### Crystals with the zinc-blende structure that contain nitrogen, calculated lattice parameters a

Listed below are 7 crystals with the zinc-blende structure that contain nitrogen with their lattice parameters a, as computed with LAK in VASP. The mean atomic mass given in the table derives from the formula alone.

| crystal | a (Å) | mean atomic mass (u) |
|---|---|---|
| HfN | 4.918 | 96 |
| InN | 5.059 | 64 |
| GaN | 4.552 | 42 |
| VN | 4.463 | 32 |
| ScN | 4.926 | 29 |
| AlN | 4.380 | 20 |
| BN | 3.627 | 12 |

The lattice parameter a is largest for InN, at 5.059 Å, and smallest for BN, at 3.627 Å. Where the lattice parameter a is larger, the mean atomic mass is mostly higher too. Contrary to this tendency, the mean atomic mass of ScN (29 u) is lower than that of GaN (42 u), even though the lattice parameter a of ScN (4.926 Å) is larger than that of GaN (4.552 Å). The lattice parameter a of HfN (4.918 Å) is close to that of ScN (4.926 Å). Their mean atomic mass, however, differs clearly, at 96 u and 29 u. The series BN 3.627 Å, AlN 4.380 Å, GaN 4.552 Å, InN 5.059 Å replaces one element by heavier members of its group, and the lattice parameter a grows at each step.